The table below lists formation energy, density and volume per atom for 15 crystals that contain caesium. All values are calculated, using r2SCAN+D3(BJ) in VASP 6.6.1.

```
crystal	structure	formation energy (eV/atom)	density (g/cm³)	volume per atom (Å³)
CsRb2I3	P-3m1	-1.9299	4.29	44.1
CsBr	zinc blende	-2.0215	2.65	66.7
CsAuO	Cmcm	-0.9136	6.42	29.8
CsAg2PS4	I-42m	-0.6201	4.43	23.8
CsPbI3	cubic perovskite	-1.3755	4.80	49.9
CsAgO	Cmcm	-0.8451	4.84	29.4
Cs2RbI3	P-3m1	-1.9550	4.41	45.9
CsPbBrCl2	P4/mmm	-1.7400	4.32	37.7
Cs2AgAuO2	C2/m	-0.8900	5.66	29.4
CsPbBr3	cubic perovskite	-1.6521	4.70	41.0
CsBr	P6_3/mmc	-2.0982	2.97	59.5
CsPbCl3	cubic perovskite	-1.8096	4.15	35.7
Cs2AgAuO2	Amm2	-0.8847	5.66	29.5
Cs2CaH2Cl2	P4/mmm	-1.4977	2.90	31.0
CsCl	rock salt	-2.2883	3.33	42.0
```

If you sort by formation energy, the volume per atom mostly drops as you go. A higher formation energy tends to mean a smaller volume per atom. CsPbCl3 and CsPbI3 are a counterexample. With -1.3755 eV/atom against -1.8096 eV/atom, CsPbI3 has the higher formation energy. But its volume per atom is larger: 49.9 Å³, against 35.7 Å³ for CsPbCl3. I split the table. The 4 crystals that contain silver average -0.8100 eV/atom in formation energy. The remaining ones average -1.7529 eV/atom. The series CsPbCl3 -1.8096 eV/atom, CsPbBr3 -1.6521 eV/atom, CsPbI3 -1.3755 eV/atom changes just one element, down a group. The formation energy goes up each time.